Calculations with r2SCAN in the unnamed code give the substitution energy and density of states near the Fermi level of the 8 gallium-doped crystals listed below.

| crystal | crystal structure | defect | substitution energy (eV) | DOS within 0.4 eV of the Fermi level (states/eV per atom) |
|---|---|---|---|---|
| WSiC2 | R3m | Ga-doped, cell of 28 atoms | 0.769 | 0.34 |
| NaLiSn4As4 | P2/m | Ga-doped, cell of 30 atoms | 0.052 | 0.23 |
| RhSn2 | I4/mcm | Ga-doped, cell of 24 atoms | −0.014 | 0.36 |
| TiAl3 | Cu3Au type | Ga-doped, cell of 64 atoms | 0.057 | 0.50 |
| WSiGe | Amm2 | Ga-doped, cell of 24 atoms | −0.370 | 0.19 |
| VZn3 | Cu3Au type | Ga-doped, cell of 32 atoms | −0.578 | 0.45 |
| YMgAg | P-62m | Ga-doped, cell of 27 atoms | −0.927 | 0.75 |
| Pt2Si3 | P6_3/mmc | Ga-doped, cell of 40 atoms | −0.667 | 0.26 |

The substitution energy does not follow the density of states near the Fermi level in any clear way within this set. Each defect is neutral. Atoms removed or added are exchanged with the pure elements, and the energies refer to this exchange.